This page collects calculated values of formation energy and maximum atomic spin moment for 12 crystals that contain sodium. All calculations were carried out in VASP with PBE+U.

| crystal | structure | formation energy (eV/atom) | max. spin moment of an atom (μB) |
|---|---|---|---|
| NaFe2AgO3 | P2_12_12_1 | −1.198 | 3.7 |
| Na3MnAgO3 | Cc | −1.372 | 4.4 |
| K3Na11Co2O9 | P3 | −1.403 | 2.6 |
| Na2Mn2O3 | P4_32_12 | −1.802 | 4.5 |
| Na4CrFe3O8 | P-1 | −1.926 | 4.3 |
| Na2Cr2O3F2 | C2/m | −2.260 | 2.9 |
| Na4CoP2O8 | P-1 | −2.448 | 2.7 |
| NaCrFeF6 | P1 | −2.917 | 3.8 |
| NaSrCo2F7 | Imma | −2.993 | 2.8 |
| K2NaVF6 | R-3m | −3.194 | 1.9 |
| NaMgVF6 | P-31c | −3.371 | 1.9 |
| NaHfMnF7 | Cmcm | −3.581 | 4.7 |

The formation energies range from −3.581 eV/atom for NaHfMnF7 to −1.198 eV/atom for NaFe2AgO3. The formation energies and maximum atomic spin moments listed here do not follow each other in any evident way. A mean formation energy of −1.773 eV/atom is found for the 7 crystals that contain oxygen, against −3.211 eV/atom for all other entries.